This table gives calculated work function and surface energy for 10 films with (0001) faces. The method is PBE, and the calculations were done in ABINIT.

```
crystal	crystal structure	film	work function (eV)	surface energy (J/m²)
In(0001)	R-3m	9.8 Å	4.0	0.331
Al2Cu(0001)	CdI2 type	12.4 Å	4.3	1.162
Te(0001)	P3_121	4.0 Å	4.1	0.414
Ru(0001)	hcp	12.9 Å	5.0	2.617
Ag(0001)	hcp	7.2 Å	4.6	0.767
Al(0001)	hcp	11.7 Å	4.1	0.768
Pb(0001)	hcp	14.6 Å	3.7	0.316
Ti(0001)	hcp	16.2 Å	4.4	1.950
LiAg2(0001)	P-3m1	20.5 Å	4.0	0.560
Ir2Ru(0001)	CdI2 type	13.4 Å	5.3	2.046
```

The work function ranges from 3.7 eV for Pb(0001) to 5.3 eV for Ir2Ru(0001). As a rule here, the work function is larger in crystals whose surface energy is higher. Not every crystal fits. Al2Cu(0001) has the higher surface energy (1.162 J/m², against 0.767 J/m² for Ag(0001)) but the smaller work function (4.3 eV, against 4.6 eV).